## Table of maximum shift of a host atom and defect formation energy for oxygen vacancies

This table holds calculated maximum shift of a host atom and defect formation energy for 7 oxygen vacancies, obtained with PBE in Quantum ESPRESSO.

| crystal | crystal structure | defect | max. shift of a host atom (Å) | defect formation energy (eV) |
|---|---|---|---|---|
| Na2SeO | P4/mmm | O vacancy, cell of 31 atoms | 0.243 | -0.185 |
| KLaTi2O6 | Amm2 | O vacancy (site 3 of 3), cell of 29 atoms | 0.218 | 4.519 |
| Mg2ZnO3 | P-3m1 | O vacancy (next to 6 Mg), +1.2% biaxial strain in the (0001) plane, cell of 23 atoms | 0.012 | 6.577 |
| Mg2ZnCdO4 | P4/mmm | O vacancy (next to 2 Cd and 4 Mg), cell of 31 atoms | 0.678 | 3.755 |
| SiGeO4 | P-42_1m | O vacancy (next to 2 Ge and 1 Si), cell of 23 atoms | 0.623 | 4.417 |
| BaZrO3 | cubic perovskite | O vacancy, cell of 34 atoms | 0.071 | 6.475 |
| Mg2Zn3CdO6 | Cm | O vacancy (site 6 of 6), cell of 23 atoms | 0.141 | 4.311 |

For maximum shift of a host atom, the extremes were the O vacancy in Mg2ZnCdO4 at 0.678 Å and the O vacancy in Mg2ZnO3 at 0.012 Å. Where the maximum shift of a host atom was larger, the defect formation energy was usually lower. One exception was the O vacancy in KLaTi2O6: its maximum shift of a host atom was larger than that of the O vacancy in Mg2Zn3CdO6 (0.218 Å against 0.141 Å), yet its defect formation energy was higher (4.519 eV against 4.311 eV). All defects were treated as neutral, with energies referred to exchange of atoms with the pure elements.